## Computed band gaps for a set of crystals of two elements

The following table lists 10 crystals of two elements together with their band gaps, values that were obtained from G0W0@LDA calculations carried out in ABINIT 10.8.3. Structural relaxation had been performed earlier with PBE, and the resulting crystal structures were used as they were. Whereas the other quantities were calculated, the mean atomic mass is obtained directly from the formula of each crystal.

\begin{tabular}{lrrr}
\hline
crystal & structure & mean atomic mass (u) & band gap (eV) \\
\hline
LiH & rock salt & 4.0 & 4.6 \\
MgO2 & R-3m & 18.8 & 5.2 \\
BP & wurtzite & 20.9 & 1.9 \\
LiCl & rock salt & 21.2 & 8.9 \\
CaF2 & fluorite & 26.0 & 10.8 \\
GaN & P6\_3/mmc & 41.9 & 2.2 \\
BAs & wurtzite & 42.9 & 1.8 \\
SnC & zinc blende & 65.4 & 1.2 \\
HfO2 & P4\_2/nmc & 70.2 & 6.4 \\
KI & rock salt & 83.0 & 6.0 \\
\hline
\end{tabular}

The largest band gap in the table is found for CaF2, namely 10.8 eV, and the smallest for SnC, namely 1.2 eV. For the crystals considered here, knowing the mean atomic mass says little about the band gap, as no consistent relation between them can be seen. Although the mean atomic mass of BP (20.9 u) is almost identical to that of LiCl (21.2 u), the two differ markedly in band gap, with 1.9 eV against 8.9 eV.